**Computed elastic constant C44, volume per atom and longitudinal speed of sound for a set of elemental crystals**

The following table contains the calculated elastic constant C44, volume per atom and longitudinal speed of sound for 16 elemental crystals. All values were obtained with EAM in LAMMPS 22 Jul 2025.

| crystal | structure | C44 (GPa) | volume per atom (Å³) | longitudinal speed of sound (km/s) |
|---|---|---|---|---|
| Mg | P6_3/mmc | 14.4 | 22.73 | 5.915 |
| Au | hcp | 21.7 | 17.03 | 3.259 |
| Ag | hcp | 22.2 | 17.00 | 3.803 |
| Au | P6_3/mmc | 22.4 | 17.01 | 3.254 |
| Zr | hcp | 30.6 | 23.40 | 4.599 |
| Pd | P6_3/mmc | 38.5 | 14.77 | 4.657 |
| Pt | hcp | 42.4 | 15.07 | 4.054 |
| Zr | fcc | 46.0 | 23.27 | 4.424 |
| Ta | bcc | 82.3 | 18.01 | 4.121 |
| Co | fcc | 99.1 | 11.17 | 5.406 |
| Mo | bcc | 113.2 | 15.63 | 6.465 |
| Fe | bcc | 116.8 | 11.77 | 5.892 |
| Re | hcp | 158.8 | 14.71 | 5.375 |
| Ru | hcp | 199.8 | 13.58 | 7.611 |
| Re | fcc | 235.0 | 14.79 | 5.301 |
| Ru | fcc | 235.3 | 14.31 | 7.181 |

Crystals with a larger volume per atom generally had a lower elastic constant C44, although the trend was not strict. An exception was Zr (fcc), whose volume per atom of 23.27 Å³ exceeded the 17.00 Å³ of Ag, while its elastic constant C44 of 46.0 GPa was higher than the 22.2 GPa of Ag. A further exception was found for Re (fcc) and Co. Although the volume per atom of Re (fcc) was larger (14.79 Å³ vs. 11.17 Å³), its elastic constant C44 of 235.0 GPa was higher than the 99.1 GPa of Co. Among these crystals, the elastic constant C44 reached its maximum of 235.3 GPa for Ru (fcc) and its minimum of 14.4 GPa for Mg. Although the volume per atom of Pt (15.07 Å³) was close to that of Re (fcc) (14.79 Å³), the elastic constant C44 differed markedly, at 42.4 GPa against 235.0 GPa.